### Crystals of three elements, calculated minimum direct gaps

This page collects calculated minimum direct gaps for 19 crystals of three elements. The calculations used PBEsol in Elk 10.4.9. Before these calculations, all structures had been relaxed with LDA. Mean atomic masses were not calculated. They were taken from the formulas.

```
crystal                    minimum direct gap (eV)  mean atomic mass (u)
Lu2MgO4 (I4/mmm)                              3.57                  62.6
BaZrO3 (cubic perovskite)                     3.37                  55.3
NaTaO3 (cubic perovskite)                     3.05                  50.4
CsBrF (I4/mmm)                                2.68                  77.3
ScAlN2 (R-3m)                                 2.48                  25.0
NaNbO3 (cubic perovskite)                     2.45                  32.8
PbZrO3 (cubic perovskite)                     2.37                  69.3
CsPbF3 (cubic perovskite)                     2.33                  79.4
NaICl2 (R-3m)                                 2.25                  55.2
YNbO4 (P-4m2)                                 2.14                  41.0
LiICl2 (R-3m)                                 1.95                  51.2
LiZnP (half-Heusler)                          1.82                  34.4
ZrSnO3 (cubic perovskite)                     1.68                  51.6
MgPbSe2 (R3m)                                 1.57                  97.4
Y3InN4 (R-3m)                                 1.36                  54.7
ZnCdTe2 (P-4m2)                               1.00                 108.2
LiZnN (half-Heusler)                          0.86                  28.8
NaLi2Bi (Heusler)                             0.77                  61.5
Si2GeSn (P-4m2)                               0.19                  61.9
```

Knowing the minimum direct gap tells little about the mean atomic mass here. Lu2MgO4 has the largest minimum direct gap here (3.57 eV). Si2GeSn has the smallest (0.19 eV). The mean minimum direct gap is 2.66 eV for the 7 crystals that contain oxygen. It is 1.60 eV for all other entries.